The following 13 crystals of space group Pm-3m are listed with their lattice parameter a and net spin moment per atom outside the frozen 4f shells, as calculated with PBE in the program VASP 6.6.1.

| crystal | a (Å) | net moment per atom, without frozen 4f (μB) |
|---|---|---|
| Tb3Ga4Co9 | 6.13 | 0.39 |
| ErZn3Co | 6.29 | 0.06 |
| DyGa3Co | 6.32 | 0.03 |
| TbGa3Co | 6.34 | 0.04 |
| TbMnHg3 | 6.98 | 0.77 |
| DyCoSi3 | 6.13 | 0.00 |
| Nd3Al8GaCo3 | 6.45 | 0.00 |
| NdAl3Ni | 6.49 | 0.00 |
| HoGa3Co | 6.31 | 0.03 |
| TmFeGe3 | 6.30 | 0.01 |
| NdGa3Co | 6.45 | 0.05 |
| Ho3GaCo3Ge8 | 6.34 | 0.00 |
| DyIn3Ni | 6.84 | 0.00 |

Taking the 3 crystals that contain terbium as a group, their mean net spin moment per atom outside the frozen 4f shells is 0.40 μB. The remaining crystals average 0.02 μB. In this table, the lattice parameter a and the net spin moment per atom outside the frozen 4f shells show no clear relation to each other.